Table of minimum direct gap and elastic constant C33 for crystals of space group P-6m2

The 9 crystals of space group P-6m2 in this table are compared by minimum direct gap and elastic constant C33. The calculations used PBE and were run in VASP 6.6.1.

| crystal | minimum direct gap (eV) | C33 (GPa) |
|---|---|---|
| Cs3IBr2 | 3.71 | 20.0 |
| La2CdP2Te | 1.53 | 84.4 |
| La2Se2S | 1.58 | 109.2 |
| Y2Te2Se | 1.41 | 112.4 |
| Y2Te2S | 1.52 | 120.7 |
| Y2Te2O | 0.89 | 163.0 |
| YAlN2 | 0.32 | 267.3 |
| AlGaIn2O6 | 1.92 | 274.5 |
| SiC | 2.75 | 516.5 |

Knowing the elastic constant C33 of a crystal in this table does not allow a useful estimate of its minimum direct gap. The elastic constant C33 is highest for SiC (516.5 GPa) and lowest for Cs3IBr2 (20.0 GPa). The members of the series Y2Te2O 163.0 GPa, Y2Te2S 120.7 GPa, Y2Te2Se 112.4 GPa differ in a single element, taken from successive periods of one group. The elastic constant C33 drops from each member to the next.